For 10 crystals of two elements, the density, band gap and volume per atom were calculated with PBE+D4. The program used was VASP. The table below shows the results. The column with the mean atomic mass was not calculated. It is obtained from the formula of each crystal.

| crystal | structure | density (g/cm³) | mean atomic mass (u) | band gap (eV) | volume per atom (Å³) |
|---|---|---|---|---|---|
| YbC6 | P6_3/mmc | 5.76 | 35.0 | 0.00 | 10.1 |
| SiC | wurtzite | 3.23 | 20.0 | 2.27 | 10.3 |
| SiO2 | P3_221 | 2.63 | 20.0 | 5.83 | 12.6 |
| Zn3Ag | P-6m2 | 8.40 | 76.0 | 0.00 | 15.0 |
| CuCl2 | fluorite | 3.94 | 44.8 | 0.00 | 18.9 |
| GaS | P6_3/mmc | 3.99 | 50.9 | 1.50 | 21.2 |
| GaSe | P6_3/mmc | 5.11 | 74.3 | 0.85 | 24.2 |
| CuCl2 | P4/mmm | 2.97 | 44.8 | 0.00 | 25.0 |
| InSe | P-6m2 | 5.51 | 96.9 | 0.27 | 29.2 |
| GaTe | P6_3/mmc | 5.55 | 98.7 | 0.00 | 29.5 |

Crystals with a larger volume per atom mostly have a higher mean atomic mass as well. This is a tendency, not a strict rule. The tendency does not hold for CuCl2 (P4/mmm) and Zn3Ag. For CuCl2 (P4/mmm), the volume per atom is 25.0 Å³ and the mean atomic mass is 44.8 u. For Zn3Ag, they are 15.0 Å³ and 76.0 u. So CuCl2 (P4/mmm) has the larger volume per atom but the lower mean atomic mass. The volume per atom is largest for GaTe, at 29.5 Å³, and smallest for YbC6, at 10.1 Å³.